**Crystals of space group I4mm that contain oxygen compared by density, band gap and volume per atom**

Values for density, band gap and volume per atom of 6 crystals of space group I4mm that contain oxygen come from PBE calculations run in VASP 6.6.1. The mean atomic mass is not a computed result, it follows from the formula.

```json
[
  {"crystal": "MgO", "density (g/cm³)": 3.5, "band gap (eV)": 4.44, "volume per atom (Å³)": 9.62, "mean atomic mass (u)": 20.2},
  {"crystal": "La2SnO4", "density (g/cm³)": 6.4, "band gap (eV)": 1.84, "volume per atom (Å³)": 17.08, "mean atomic mass (u)": 65.8},
  {"crystal": "SnPb3O4", "density (g/cm³)": 7.7, "band gap (eV)": 1.33, "volume per atom (Å³)": 21.71, "mean atomic mass (u)": 100.5},
  {"crystal": "Na3LaO3", "density (g/cm³)": 3.4, "band gap (eV)": 1.00, "volume per atom (Å³)": 17.90, "mean atomic mass (u)": 36.6},
  {"crystal": "InBi3O", "density (g/cm³)": 8.9, "band gap (eV)": 0.00, "volume per atom (Å³)": 28.40, "mean atomic mass (u)": 151.6},
  {"crystal": "NaTa3O3", "density (g/cm³)": 11.9, "band gap (eV)": 0.00, "volume per atom (Å³)": 12.24, "mean atomic mass (u)": 87.7}
]
```

Where the mean atomic mass is higher, the band gap is mostly smaller. La2SnO4 breaks the pattern relative to Na3LaO3, with a higher mean atomic mass (65.8 u vs 36.6 u) but a larger band gap (1.84 eV vs 1.00 eV).

Expect slightly too large volumes from PBE, and correspondingly slightly low densities.